15 films that contain zirconium were calculated with PBE in GPAW. The table gives their work function and density of states near the Fermi level. The calculations used structures previously relaxed with PBEsol.

```json
[
  {"crystal": "Zr2Ta3(0001)", "crystal structure": "R-3m", "film": "4.9 Å", "work function (eV)": 3.138, "DOS within 0.2 eV of the Fermi level (states/eV per atom)": 1.91},
  {"crystal": "MgZr3(111)", "crystal structure": "Cu3Au type", "film": "10.2 Å", "work function (eV)": 4.009, "DOS within 0.2 eV of the Fermi level (states/eV per atom)": 1.25},
  {"crystal": "Zr3Cu2Rh(100)", "crystal structure": "Cmmm", "film": "9.1 Å", "work function (eV)": 3.706, "DOS within 0.2 eV of the Fermi level (states/eV per atom)": 1.16},
  {"crystal": "Zr2GaBi(010)", "crystal structure": "Amm2", "film": "5.9 Å", "work function (eV)": 3.794, "DOS within 0.2 eV of the Fermi level (states/eV per atom)": 1.10},
  {"crystal": "ZrPtGe2(010)", "crystal structure": "–", "film": "7 Å, Zr at the surface", "work function (eV)": 3.986, "DOS within 0.2 eV of the Fermi level (states/eV per atom)": 0.77},
  {"crystal": "MgZrInRu(110)", "crystal structure": "P4mm", "film": "11.6 Å", "work function (eV)": 4.063, "DOS within 0.2 eV of the Fermi level (states/eV per atom)": 0.70},
  {"crystal": "MgZrGaRu(110)", "crystal structure": "F-43m", "film": "9.1 Å", "work function (eV)": 3.527, "DOS within 0.2 eV of the Fermi level (states/eV per atom)": 0.67},
  {"crystal": "ZrWC2(11-20)", "crystal structure": "P-6m2", "film": "9.1 Å", "work function (eV)": 3.389, "DOS within 0.2 eV of the Fermi level (states/eV per atom)": 0.61},
  {"crystal": "ZrTiSi2(100)", "crystal structure": "Pmn2_1", "film": "7.4 Å", "work function (eV)": 3.716, "DOS within 0.2 eV of the Fermi level (states/eV per atom)": 0.59},
  {"crystal": "Zr3Ti2C5(110)", "crystal structure": "–", "film": "8 Å, Ti at the surface", "work function (eV)": 4.059, "DOS within 0.2 eV of the Fermi level (states/eV per atom)": 0.58},
  {"crystal": "ZrTiNbN3(010)", "crystal structure": "Imm2", "film": "4.4 Å", "work function (eV)": 2.712, "DOS within 0.2 eV of the Fermi level (states/eV per atom)": 0.51},
  {"crystal": "ZrSi(010)", "crystal structure": "Pnma", "film": "5.7 Å", "work function (eV)": 3.740, "DOS within 0.2 eV of the Fermi level (states/eV per atom)": 0.42},
  {"crystal": "ZrCuSiAs(100)", "crystal structure": "P4/nmm", "film": "9.1 Å", "work function (eV)": 4.474, "DOS within 0.2 eV of the Fermi level (states/eV per atom)": 0.40},
  {"crystal": "ZrNiSi2(100)", "crystal structure": "Pmn2_1", "film": "7.7 Å", "work function (eV)": 3.989, "DOS within 0.2 eV of the Fermi level (states/eV per atom)": 0.34},
  {"crystal": "Zr2Hf3C5(001)", "crystal structure": "–", "film": "12 Å, Zr at the surface", "work function (eV)": 3.927, "DOS within 0.2 eV of the Fermi level (states/eV per atom)": 0.15}
]
```

The density of states near the Fermi level is highest for Zr2Ta3(0001) at 1.91 states/eV per atom and lowest for Zr2Hf3C5(001) at 0.15 states/eV per atom. Sorting by work function gives no recognizable pattern in density of states near the Fermi level. Similar work function does not mean similar density of states near the Fermi level: MgZr3(111) and ZrNiSi2(100) have 4.009 eV and 3.989 eV, yet 1.25 states/eV per atom and 0.34 states/eV per atom. Mean density of states near the Fermi level: 0.44 states/eV per atom for the 4 entries that contain silicon, 0.86 states/eV per atom for the rest.